## Films that contain zinc: surface energy and electron affinity

Here, 7 films that contain zinc are listed with their surface energy and electron affinity. Each value was computed with AM05 in SIESTA.

| crystal | crystal structure | film | surface energy (J/m²) | electron affinity (eV) |
|---|---|---|---|---|
| MgZn3O4(010) | Amm2 | 11.7 Å | 2.989 | 5.18 |
| BaZn2As2(101) | I4/mmm | 11.7 Å | 0.699 | 3.81 |
| ZnSnSb2(110) | I-42d | 8.8 Å | 0.516 | 4.25 |
| ZnCd2SeS2(11-20) | P3m1 | 6.2 Å | 0.446 | 3.63 |
| MgZnSe2(10-10) | P6_3mc | 7.2 Å | 0.404 | 3.99 |
| Zn3Cd2S5(11-20) | R3m | 7.8 Å | 0.379 | 3.75 |
| ZnTe(11-20) | wurtzite | 10.7 Å | 0.269 | 3.06 |

Crystals with a larger electron affinity tend to have a higher surface energy as well. This is a general trend and not a strict rule. One exception can be seen when ZnSnSb2(110) is compared with BaZn2As2(101). ZnSnSb2(110) has the larger electron affinity, 4.25 eV against 3.81 eV. But its surface energy is lower, 0.516 J/m² against 0.699 J/m². The highest surface energy in the table belongs to MgZn3O4(010) (2.989 J/m²). The lowest surface energy belongs to ZnTe(11-20) (0.269 J/m²).